Crystals that contain silicon, with calculated minimum direct gap, mean nearest-neighbour distance and density

Using CP2K and optB88-vdW, the minimum direct gap, mean nearest-neighbour distance and density were calculated for 11 crystals that contain silicon. The results are tabulated below. The mean atomic mass is not a calculated result but follows directly from the chemical formula.

```
crystal     structure  minimum direct gap (eV)  mean atomic mass (u)  mean nearest-neighbour distance (Å)  density (g/cm³)
SiO2           C222_1                     5.54                    20                                 1.62            2.333
SiC3              R3m                     3.58                    16                                 1.66            3.233
HfSi3O8          C2/m                     3.53                    33                                 1.82            5.982
SnSiO4             Cc                     3.33                    35                                 1.68            3.622
HfSi2N4        P2_1/m                     2.37                    42                                 1.78            5.575
SiC              R-3m                     2.17                    20                                 1.77            3.003
SiS2        CdI2 type                     2.05                    31                                 2.33            2.772
SnSiO4         I4_1/a                     1.70                    35                                 1.74            5.656
SiSe2       CdI2 type                     1.11                    62                                 2.51            4.595
Si5Ge3           Cmm2                     0.56                    45                                 2.40            3.437
ZnCu2SiSe4        I-4                     0.38                    67                                 2.39            5.030
```

The mean nearest-neighbour distance is largest for SiSe2 and smallest for SiO2, with values of 2.51 Å and 1.62 Å respectively. A larger minimum direct gap usually goes with a smaller mean nearest-neighbour distance in this table. A case that does not fit is the comparison of HfSi3O8 (minimum direct gap 3.53 eV, mean nearest-neighbour distance 1.82 Å) with SnSiO4 (I4_1/a) (minimum direct gap 1.70 eV, mean nearest-neighbour distance 1.74 Å), where the larger minimum direct gap is accompanied by a larger mean nearest-neighbour distance.